# Minimum direct gap and electron affinity of films with (010) faces

Below are the minimum direct gap and electron affinity of 15 films with (010) faces. The calculations used vdW-DF-cx as implemented in SIESTA. These calculations start from structures relaxed with PBEsol.

```
crystal          crystal structure    film  minimum direct gap (eV)  electron affinity (eV)
ZrS2(010)                   P2_1/c   6.3 Å                      1.1                    3.35
TaVO5(010)                  P2_1/m   5.6 Å                      2.2                    4.68
GaAgTeSe(010)                   Cc   8.6 Å                      1.4                    3.87
Mg2Be4P3N(010)                  Cm   3.5 Å                      2.5                    2.88
ZrO2(010)                   P2_1/c   5.2 Å                      2.4                    1.31
MgZnO2(010)                   C2/m   7.5 Å                      1.0                    3.49
ZnGeN2(010)                 Pna2_1   6.4 Å                      1.8                    4.17
Cs2RbKS6(010)                   Cm  11.4 Å                      1.5                    2.62
Ga4SbAs3(010)                   Cm   4.1 Å                      1.7                    3.60
Sc2S3(010)                    C2/m  16.4 Å                      1.1                    4.21
In2Ag3BiO6(010)               C2/m   5.1 Å                      1.2                    3.68
NbNO(010)                   P2_1/c  10.0 Å                      0.9                    2.12
HfTiO4(010)               P2_12_12   5.1 Å                      3.0                    3.61
CsGaSe3(010)                P2_1/c  12.8 Å                      2.0                    2.15
Sc2AlN3(010)                  C2/c   9.3 Å                      1.2                    3.18
```

Of all entries, HfTiO4(010) has the largest minimum direct gap (3.0 eV) and NbNO(010) the smallest minimum direct gap (0.9 eV). In this table the electron affinity and the minimum direct gap show no clear relation. Similar electron affinities do not guarantee similar minimum direct gaps: In2Ag3BiO6(010) has 3.68 eV and 1.2 eV, HfTiO4(010) has 3.61 eV and 3.0 eV.